Calculated density, band gap and mean nearest-neighbour distance for crystals that contain oxygen

The table lists the density, band gap and mean nearest-neighbour distance of 8 crystals that contain oxygen, calculated with rVV10 in the unnamed code.

```
crystal             density (g/cm³)  band gap (eV)  mean nearest-neighbour distance (Å)
AgCNO (P2_1/m)                  4.1           2.81                                 1.43
Ba2TiSnO6 (P4/mmm)              6.4           1.68                                 2.19
MgZnSn2O4 (P4/nmm)              5.2           1.40                                 2.09
SrSnO2 (P4mm)                   5.6           1.26                                 2.30
CrAlCl2O2 (Pmm2)                3.2           1.16                                 2.08
Mg5CdPb6O12 (I4mm)              6.3           0.88                                 2.17
CdGePb2O4 (I4mm)                7.4           0.78                                 2.25
CdO (P4/nmm)                    7.3           0.00                                 2.28
```

SrSnO2 has the largest mean nearest-neighbour distance in the table (2.30 Å), and AgCNO has the smallest mean nearest-neighbour distance (1.43 Å). Crystals with larger mean nearest-neighbour distances mostly have higher densities as well. The trend does not always hold. SrSnO2 has a larger mean nearest-neighbour distance than Ba2TiSnO6 (2.30 Å against 2.19 Å), yet its density is lower: 5.6 g/cm³ compared with 6.4 g/cm³. For SrSnO2 the mean nearest-neighbour distance is 2.30 Å, for CdO it is 2.28 Å, almost the same. The density, by contrast, is 5.6 g/cm³ for SrSnO2 and 7.3 g/cm³ for CdO. Calculations of this kind do not show whether all of these crystals can be made. Some exist only on paper.